For each of 7 crystals of space group Pm-3n, the file records the lattice parameter a, formation energy and density of states near the Fermi level as calculated with LDA using ABINIT 10.8.3.

```
crystal,a (Å),formation energy (eV/atom),DOS within 0.2 eV of the Fermi level (states/eV per atom)
Ta3Sn,5.212,-0.070,1.2
Ta3Sb,5.192,-0.140,0.3
Ta3Au,5.125,-0.095,1.3
V3Sn,4.854,-0.103,1.5
V3Au,4.765,-0.097,1.7
V3Ge,4.659,-0.393,1.5
V3Si,4.606,-0.516,1.5
```

At 1.7 states/eV per atom, the density of states near the Fermi level of V3Au is the highest in the table, whereas that of Ta3Sb, at 0.3 states/eV per atom, is the lowest. As a rule, though not without exception, a larger lattice parameter a is accompanied by a lower density of states near the Fermi level in this set. One counter-example is V3Au, whose lattice parameter a of 4.765 Å is larger than the 4.606 Å of V3Si. Even so, its density of states near the Fermi level is higher, at 1.7 states/eV per atom compared with 1.5 states/eV per atom. Splitting the table, the 4 crystals that contain vanadium average 1.6 states/eV per atom in density of states near the Fermi level, and the remainder 0.9 states/eV per atom. For Ta3Sn and Ta3Sb, the lattice parameter a is much the same, 5.212 Å as against 5.192 Å. The density of states near the Fermi level is not: 1.2 states/eV per atom for Ta3Sn and 0.3 states/eV per atom for Ta3Sb.